### Mean nearest-neighbour distance and band gap for a set of crystals that contain scandium

The table lists the mean nearest-neighbour distance and band gap of 12 crystals that contain scandium. All values were calculated with PBE in GPAW.

| crystal | mean nearest-neighbour distance (Å) | band gap (eV) |
|---|---|---|
| ScInGeSe4 (I-4m2) | 2.73 | 0.0 |
| Sc6InSnC2 (Fm-3m) | 2.46 | 0.0 |
| ScAl3 (Cu3Au type) | 2.90 | 0.0 |
| ScHf5 (P-62m) | 3.13 | 0.0 |
| MgScZr6Si8 (C2) | 2.59 | 0.0 |
| Sc2AlCu (P4/mmm) | 2.89 | 0.0 |
| Sc4InN5 (Immm) | 2.24 | 0.6 |
| Sc3InN4 (I4/mmm) | 2.25 | 0.7 |
| ScAl2InN4 (I-4) | 1.97 | 2.5 |
| ScAl2InN4 (I-42m) | 1.98 | 2.5 |
| ScTl3F6 (Fm-3m) | 2.35 | 3.2 |
| Y3ScO6 (R3) | 2.17 | 4.6 |

In most cases, a larger band gap goes with a smaller mean nearest-neighbour distance. ScTl3F6 and Sc4InN5 go against this trend. The band gap of ScTl3F6 is larger (3.2 eV against 0.6 eV). Yet its mean nearest-neighbour distance is larger: 2.35 Å against 2.24 Å.